Below are the formation energy and Debye temperature for 14 crystals that contain sulfur. I computed every value with MACE-MPA-0 in MACE.

\begin{tabular}{lrrr}
\hline
crystal & structure & formation energy (eV/atom) & elastic Debye temperature (K) \\
\hline
ZrSiS & P4/nmm & -1.219 & 602.5 \\
Mg5ZnS6 & Cmmm & -1.274 & 502.0 \\
K2Y2S3O & Pm & -2.092 & 327.3 \\
Zn4CdS5 & I-4m2 & -0.774 & 307.2 \\
Li2MnSnS4 & I-42m & -0.864 & 286.2 \\
CsErS4 & P4/nbm & -1.215 & 236.4 \\
Na10In2Se3S5 & P1 & -1.019 & 215.2 \\
Pt4Se3S5 & Cm & -0.356 & 208.2 \\
Mg3CdTe3S & Pmm2 & -0.895 & 202.0 \\
Zn2Cd4Se5S & P3m1 & -0.650 & 199.2 \\
Pb5SeS4 & C2/m & -0.549 & 197.1 \\
Cd3TeSeS & Imm2 & -0.571 & 174.0 \\
MgCd4Te4S & Cm & -0.588 & 166.8 \\
Ge4TeS3 & R3m & -0.160 & 156.8 \\
\hline
\end{tabular}

I see a tendency for the formation energy to be lower where the Debye temperature is higher. Compare Zn4CdS5 and Na10In2Se3S5. The Debye temperature of Zn4CdS5 is higher (307.2 K against 215.2 K), and still its formation energy is higher (-0.774 eV/atom against -1.019 eV/atom).